Calculated values of shear modulus, volume per atom and bulk modulus for 13 crystals of space group C2/m that contain nitrogen follow. Method: PET-OMAD-S, program: UPET.

```json
[
  {"crystal": "MgSnC2N4", "shear modulus (GPa)": 28.36, "volume per atom (Å³)": 13.2, "bulk modulus (GPa)": 79.0},
  {"crystal": "Ta4Nb2N3", "shear modulus (GPa)": 117.76, "volume per atom (Å³)": 13.1, "bulk modulus (GPa)": 254.7},
  {"crystal": "Y2Sc3N5", "shear modulus (GPa)": 137.47, "volume per atom (Å³)": 12.4, "bulk modulus (GPa)": 177.2},
  {"crystal": "YSc2N3", "shear modulus (GPa)": 141.73, "volume per atom (Å³)": 12.2, "bulk modulus (GPa)": 187.8},
  {"crystal": "Y2Sc2GaN5", "shear modulus (GPa)": 100.64, "volume per atom (Å³)": 12.2, "bulk modulus (GPa)": 167.6},
  {"crystal": "LaSc6AlN8", "shear modulus (GPa)": 110.15, "volume per atom (Å³)": 11.7, "bulk modulus (GPa)": 184.1},
  {"crystal": "Sc4InN5", "shear modulus (GPa)": 130.28, "volume per atom (Å³)": 11.4, "bulk modulus (GPa)": 194.9},
  {"crystal": "Sc7InN8", "shear modulus (GPa)": 144.83, "volume per atom (Å³)": 11.3, "bulk modulus (GPa)": 196.8},
  {"crystal": "Sc5GaN6", "shear modulus (GPa)": 139.57, "volume per atom (Å³)": 10.9, "bulk modulus (GPa)": 194.3},
  {"crystal": "HfTiN2", "shear modulus (GPa)": 150.35, "volume per atom (Å³)": 10.4, "bulk modulus (GPa)": 264.2},
  {"crystal": "Sc3Al2N5", "shear modulus (GPa)": 157.17, "volume per atom (Å³)": 10.1, "bulk modulus (GPa)": 213.4},
  {"crystal": "NbMo3N4", "shear modulus (GPa)": 205.30, "volume per atom (Å³)": 10.0, "bulk modulus (GPa)": 326.9},
  {"crystal": "ZrSi4GeN8", "shear modulus (GPa)": 174.59, "volume per atom (Å³)": 9.5, "bulk modulus (GPa)": 255.7}
]
```

The shear modulus is highest for NbMo3N4 at 205.30 GPa and lowest for MgSnC2N4 at 28.36 GPa. The shear modulus and the volume per atom tend to move in opposite directions across the table. Counterexample: Y2Sc3N5, shear modulus 137.47 GPa, volume per atom 12.4 Å³, against LaSc6AlN8, shear modulus 110.15 GPa, volume per atom 11.7 Å³. The shear modulus is higher for Y2Sc3N5, the volume per atom larger.